The table below lists the volume per atom and band gap of 16 crystals of space group Pna2_1. All values were calculated with r2SCAN in VASP 6.6.1.

| crystal | volume per atom (Å³) | band gap (eV) |
|---|---|---|
| VWC | 11.7 | 0.0 |
| TiWC | 12.5 | 0.0 |
| WMoC | 12.5 | 0.0 |
| GaInN2 | 13.4 | 1.0 |
| AlAgO2 | 12.7 | 1.2 |
| CdP2 | 23.3 | 1.6 |
| MgGeP2 | 22.1 | 1.7 |
| InAlN2 | 12.7 | 2.1 |
| LiInSe2 | 26.4 | 2.2 |
| ZnGeN2 | 11.4 | 2.3 |
| CdTiO3 | 11.1 | 2.7 |
| ScInO3 | 11.9 | 3.3 |
| LiAlSe2 | 23.2 | 3.8 |
| LiGaO2 | 10.8 | 3.9 |
| BeSiN2 | 8.4 | 5.8 |
| MgCl2 | 28.2 | 6.0 |

Knowing the volume per atom of a crystal here tells one little about its band gap. The largest volume per atom in the table belongs to MgCl2 (28.2 Å³). The smallest volume per atom belongs to BeSiN2 (8.4 Å³). Of the crystals listed, 4 contain nitrogen. Their mean volume per atom is 11.5 Å³, while that of the others is 17.2 Å³.